This table contains 12 crystals of space group R3m that contain palladium. Their maximum zone-centre phonon frequency without LO shift and elastic constant C44 were not taken from experiment but calculated with EAM in LAMMPS 22 Jul 2025.

```
crystal     max. phonon at Γ, no LO shift (cm⁻¹)  C44 (GPa)
Fe4CoNiPd2                                   265         44
Fe2CoPd                                      271         44
Fe2Co2Pd                                     281         45
FeNi2Pd                                      283         47
CoNi2Pd2                                     273         47
CoNi3Pd4                                     271         48
Co3Ni2Pd2                                    299         49
FeCo2Pd2                                     282         50
Co2NiPd2                                     289         50
FeNiPdPt                                     270         51
Ni4PdPt2                                     289         54
Ni2Pd2Pt3                                    250         54
```

The maximum zone-centre phonon frequency without LO shift ranges from 250 cm⁻¹ for Ni2Pd2Pt3 to 299 cm⁻¹ for Co3Ni2Pd2. When the crystals are ordered by elastic constant C44, the values of the maximum zone-centre phonon frequency without LO shift show no clear trend.